Crystals that contain oxygen, calculated minimum direct gaps

The table lists 20 crystals that contain oxygen with their minimum direct gaps, calculated with r2SCAN+D4 in VASP. Prior to these calculations, all structures had been relaxed with PBE. Values of mean atomic mass follow directly from the chemical formula.

```
crystal             minimum direct gap (eV)  mean atomic mass (u)
MgGa2O4 (R3m)                         2.954                    33
Cs6Br4O (R-3c)                        2.163                   103
La4N2O3 (P-6m2)                       0.370                    70
GaInO3 (R32)                          2.246                    47
CO2 (rutile)                          1.215                    15
Bi2SeO2 (I4/mmm)                      1.670                   106
Lu2GaInO6 (P-6m2)                     2.915                    63
MgGa2O4 (spinel)                      3.734                    33
SiCO4 (C222_1)                        6.963                    17
ZnHgC2O6 (R-3)                        2.781                    39
Mg2As2O7 (C2/m)                       3.695                    28
SiO2 (C222_1)                         6.163                    20
Cs6Cl4O (R-3c)                        2.339                    87
SiO2 (rutile)                         5.957                    20
SiO2 (P4_12_12)                       6.135                    20
Ca2ZnCdO4 (P4/mmm)                    1.388                    40
SiO2 (P6_222)                         6.327                    20
CO2 (P4_12_12)                        7.524                    15
SiO2 (P3_221)                         6.607                    20
GaInBi2O6 (P-6m2)                     2.265                    70
```

- As a rule, the minimum direct gap falls as the mean atomic mass rises in this table.
- MgGa2O4 (R3m) and CO2 (rutile) run against this. MgGa2O4 (R3m) has the higher mean atomic mass (33 u against 15 u), but its minimum direct gap, 2.954 eV, is larger than the 1.215 eV of CO2 (rutile).
- Of all entries, the minimum direct gap is largest for CO2 (P4_12_12), at 7.524 eV, and smallest for La4N2O3, at 0.370 eV.